**Selected crystals that contain iodine and their calculated transverse speed of sound, elastic constant C13, maximum zone-centre phonon frequency without LO shift and Young's modulus**

The following table presents the transverse speed of sound, elastic constant C13, maximum zone-centre phonon frequency without LO shift and Young's modulus of 11 crystals that contain iodine, as calculated with PBEsol using VASP 6.6.1.

```
crystal,transverse speed of sound (km/s),C13 (GPa),"max. phonon at Γ, no LO shift (cm⁻¹)",Young's modulus (GPa)
ScCu2IN2 (P-6m2),2.6,60,430.6,116.51
MgScS2I (I-4m2),2.1,48,376.5,38.48
AgIO4 (I4_1/a),1.4,47,722.4,35.31
AgI (wurtzite),1.0,28,123.9,17.90
BaICl (P4/nmm),1.6,22,189.1,34.54
BaHI (P4/nmm),1.8,20,800.1,43.24
SrIF (P6_3/mmc),2.1,20,265.3,57.85
KSr2AsI2 (P-6m2),1.8,12,176.1,33.59
CsGeI2Br (P4/mmm),1.7,10,48.4,33.44
CsKIBr (P4mm),1.2,4,94.4,12.40
RbKIBr (P4/mmm),1.4,4,113.3,16.46
```

Of all the entries, ScCu2IN2 shows the highest transverse speed of sound (2.6 km/s), while AgI shows the lowest transverse speed of sound (1.0 km/s). The transverse speed of sound and the Young's modulus vary largely in the same direction: a higher transverse speed of sound usually coincides with a higher Young's modulus. One deviation concerns CsGeI2Br and AgIO4. The transverse speed of sound is higher for CsGeI2Br, at 1.7 km/s against 1.4 km/s, but the Young's modulus of CsGeI2Br, 33.44 GPa, is lower than that of AgIO4, 35.31 GPa.